# Calculated Young's modulus, formation energy and volume per atom of crystals of space group C2/m

Below are 18 crystals of space group C2/m. Their Young's modulus, formation energy and volume per atom were computed at the PET-MAD-S 1.6 level with UPET.

```
crystal     Young's modulus (GPa)  formation energy (eV/atom)  volume per atom (Å³)
Ti2NbN3                    334.77                      -1.710                   9.9
Y2ScAl3N6                  286.73                      -1.592                  10.9
Sc4GaInN6                  318.98                      -1.473                  11.3
ZrTa5C6                    367.25                      -0.787                  11.4
ScInN2                     295.36                      -1.062                  11.9
Zr5HfN6                    324.82                      -1.970                  12.1
Lu3InN4                    299.80                      -1.591                  13.0
W3Si4Ge2                   372.26                      -0.144                  13.9
HfWSi4                     261.10                      -0.290                  14.7
PdPt4                       96.47                      -0.033                  15.3
TaNbGa6                    178.93                      -0.281                  15.6
W6Mo                       308.26                      -0.004                  15.9
NaAg4Cl5                    24.12                      -0.936                  21.6
Ca4NbAsS8                   67.04                      -1.498                  23.4
GaIn2Sb2As                  56.28                      -0.023                  24.9
In4TeS3                     41.20                      -0.617                  27.0
Cs2PdPt2S4                  28.71                      -0.925                  27.4
Cs2BiSbTe4                  32.29                      -0.690                  40.8
```

The Young's modulus ranges from 24.12 GPa for NaAg4Cl5 to 372.26 GPa for W3Si4Ge2. So W3Si4Ge2 has the highest value, and NaAg4Cl5 has the lowest. There is a general trend between the volume per atom and the Young's modulus. It is not strict, but a larger volume per atom mostly means a lower Young's modulus.

An exception to the trend: W3Si4Ge2 has a larger volume per atom than Y2ScAl3N6 (13.9 Å³ against 10.9 Å³), but a higher Young's modulus (372.26 GPa against 286.73 GPa). Next, compare W6Mo with HfWSi4. This comparison also goes against the tendency. The volume per atom is 15.9 Å³ for W6Mo and 14.7 Å³ for HfWSi4, so the volume per atom of W6Mo is larger. The Young's modulus is 308.26 GPa for W6Mo and 261.10 GPa for HfWSi4. Thus the Young's modulus of W6Mo is higher than that of HfWSi4. Some crystals here contain sulfur, namely 3 of them. Their Young's modulus averages 45.65 GPa. The rest average 237.16 GPa.